# Crystals of space group R-3: volume per atom and band gap

This brief covers 9 crystals of space group R-3. The volume per atom and band gap in the table come from my PBEsol calculations in SIESTA 5.4.2.

| crystal | volume per atom (Å³) | band gap (eV) |
|---|---|---|
| Cu5AgSn6 | 19.1 | 0.0 |
| TiTaAl10 | 16.0 | 0.0 |
| Si | 18.0 | 0.0 |
| Ba2ScBiO6 | 14.7 | 1.4 |
| Li16Sb2N8O | 10.0 | 2.4 |
| Sr2TaAlO6 | 11.8 | 3.6 |
| La2ZnSiO6 | 11.2 | 4.1 |
| NaTaO3 | 12.8 | 4.7 |
| SiPbF6 | 13.3 | 5.6 |

I see a tendency for a larger band gap to go with a smaller volume per atom. It is not without exceptions. SiPbF6 and Li16Sb2N8O do not fit the tendency. With 5.6 eV against 2.4 eV, SiPbF6 has the larger band gap, while its volume per atom of 13.3 Å³ is larger than the 10.0 Å³ of Li16Sb2N8O. The crystals that contain oxygen, 5 in number, average 12.1 Å³ in volume per atom, while the rest average 16.6 Å³.